For this part of the report we calculated the change in volume per atom, maximum gap near the Fermi level and distance to the site's neighbours of 7 point defects in crystals that contain titanium using r2SCAN in the unnamed plane-wave code, and the results are collected in the table.

```
crystal     crystal structure                      defect  change in volume (%)  max. gap near the Fermi level (eV)  mean distance to neighbours (Å)
TiZnO3                    R-3  Cd-doped, cell of 40 atoms                   1.9                                3.50                           2.2537
TiO2                     Pnma  Hf-doped, cell of 24 atoms                   3.0                                3.01                           2.0646
La2Ti2O7               Cmc2_1  Nb-doped, cell of 44 atoms                   0.8                                2.96                           1.9735
Y2Ti2O7                 Fd-3m   F-doped, cell of 44 atoms                   0.5                                2.90                           2.1471
SrTi2PbO6                Pmm2  Nb-doped, cell of 40 atoms                   0.5                                2.57                           1.9952
SrTiO3       cubic perovskite  Ga-doped, cell of 40 atoms                   0.0                                2.31                           1.9775
Ti2Pt2SiGe              P-4m2  Cu-doped, cell of 24 atoms                  −1.1                                0.97                           2.5006
```

Of all the crystals in the table, Cd-doped TiZnO3 has the largest maximum gap near the Fermi level (3.50 eV) and Cu-doped Ti2Pt2SiGe the smallest (0.97 eV). When we compare the maximum gap near the Fermi level with the change in volume per atom, we see that a larger maximum gap near the Fermi level usually comes with a larger change in volume per atom. Cd-doped TiZnO3 and Hf-doped TiO2 depart from this pattern. The maximum gap near the Fermi level is larger for Cd-doped TiZnO3 (3.50 eV) than for Hf-doped TiO2 (3.01 eV), yet the change in volume per atom of Cd-doped TiZnO3, at 1.9 %, is smaller than the 3.0 % found for Hf-doped TiO2. Although Hf-doped TiO2 and Nb-doped La2Ti2O7 are very close in maximum gap near the Fermi level, at 3.01 eV and 2.96 eV, their changes in volume per atom of 3.0 % and 0.8 % are far apart.